Calculated densities of states near the Fermi level of crystals that contain antimony

For 16 crystals that contain antimony I ran r2SCAN calculations in GPAW 26.7.0. The table shows the resulting densities of states near the Fermi level. For the structures I used PBE relaxations done in advance, with a different method from the one used here. The mean atomic mass isn't a calculated result. It follows directly from the formula. Calculations of this kind don't tell you whether all of these crystals can actually be made, and some of them exist only on paper.

```json
[
  {"crystal": "AlSbP2", "structure": "P-4m2", "mean atomic mass (u)": 52.7, "DOS within 0.2 eV of the Fermi level (states/eV per atom)": 0.31},
  {"crystal": "AlSb", "structure": "P4/mmm", "mean atomic mass (u)": 74.4, "DOS within 0.2 eV of the Fermi level (states/eV per atom)": 0.52},
  {"crystal": "GaInSbP", "structure": "P3m1", "mean atomic mass (u)": 84.3, "DOS within 0.2 eV of the Fermi level (states/eV per atom)": 0.13},
  {"crystal": "Hf3Sb", "structure": "P6_3/mmc", "mean atomic mass (u)": 164.3, "DOS within 0.2 eV of the Fermi level (states/eV per atom)": 1.14},
  {"crystal": "GaInSbAs", "structure": "R3m", "mean atomic mass (u)": 95.3, "DOS within 0.2 eV of the Fermi level (states/eV per atom)": 0.08},
  {"crystal": "GaAlSb2", "structure": "Cm", "mean atomic mass (u)": 85.1, "DOS within 0.2 eV of the Fermi level (states/eV per atom)": 0.39},
  {"crystal": "Ga2TlSb3", "structure": "I-4m2", "mean atomic mass (u)": 118.2, "DOS within 0.2 eV of the Fermi level (states/eV per atom)": 0.02},
  {"crystal": "AlFeSbN", "structure": "P3m1", "mean atomic mass (u)": 54.6, "DOS within 0.2 eV of the Fermi level (states/eV per atom)": 0.53},
  {"crystal": "Ga2SbP", "structure": "P3m1", "mean atomic mass (u)": 73.0, "DOS within 0.2 eV of the Fermi level (states/eV per atom)": 0.03},
  {"crystal": "CoSbS", "structure": "Pmn2_1", "mean atomic mass (u)": 70.9, "DOS within 0.2 eV of the Fermi level (states/eV per atom)": 0.08},
  {"crystal": "In2BSb2P", "structure": "P3m1", "mean atomic mass (u)": 85.8, "DOS within 0.2 eV of the Fermi level (states/eV per atom)": 0.11},
  {"crystal": "GaInSbAs", "structure": "P3m1", "mean atomic mass (u)": 95.3, "DOS within 0.2 eV of the Fermi level (states/eV per atom)": 0.09},
  {"crystal": "GaSb", "structure": "P4/mmm", "mean atomic mass (u)": 95.7, "DOS within 0.2 eV of the Fermi level (states/eV per atom)": 0.44},
  {"crystal": "MgAgSb", "structure": "P4/nmm", "mean atomic mass (u)": 84.6, "DOS within 0.2 eV of the Fermi level (states/eV per atom)": 0.27},
  {"crystal": "AlInSbP", "structure": "P3m1", "mean atomic mass (u)": 73.6, "DOS within 0.2 eV of the Fermi level (states/eV per atom)": 0.03},
  {"crystal": "Ga2In2SbN3", "structure": "Amm2", "mean atomic mass (u)": 66.6, "DOS within 0.2 eV of the Fermi level (states/eV per atom)": 0.19}
]
```

Of all the entries, Hf3Sb comes out with the highest density of states near the Fermi level (1.14 states/eV per atom), while the lowest density of states near the Fermi level belongs to Ga2TlSb3 (0.02 states/eV per atom). For these entries the density of states near the Fermi level and the mean atomic mass look unrelated, at least without a clear trend one way or the other. I get a mean density of states near the Fermi level of 0.10 states/eV per atom for the 6 crystals that contain indium and 0.37 states/eV per atom for all others.